## Crystals of space group Cm, with maximum zone-centre phonon frequency without LO shift and shear modulus

We calculated the maximum zone-centre phonon frequency without LO shift and shear modulus of 10 crystals of space group Cm with MACE-MPA-0+D3(BJ), using MACE 0.3.16. The table collects the results.

```
crystal	max. phonon at Γ, no LO shift (cm⁻¹)	shear modulus (GPa)
Ag2HgSiTe3Se	350.6	9.8
GaIn3Se4	251.3	15.6
Bi2Sb2Te3S3	230.8	15.7
GaIn2Se2S	282.9	18.3
Ga8Se7S	306.5	20.7
ScAl2InSe6	354.1	21.4
Ga6Se5S	307.7	21.8
MgZnCdO3	522.5	30.9
Al3InO6	866.0	48.0
GdAlGa2O6	802.9	61.2
```

Crystals with a higher shear modulus mostly have a higher maximum zone-centre phonon frequency without LO shift too. Compare GaIn2Se2S and Ag2HgSiTe3Se. The shear modulus of GaIn2Se2S is higher, 18.3 GPa against 9.8 GPa, but its maximum zone-centre phonon frequency without LO shift is lower: 282.9 cm⁻¹ against 350.6 cm⁻¹.

A calculation of this kind does not settle whether each crystal can be made. Several may exist only on paper.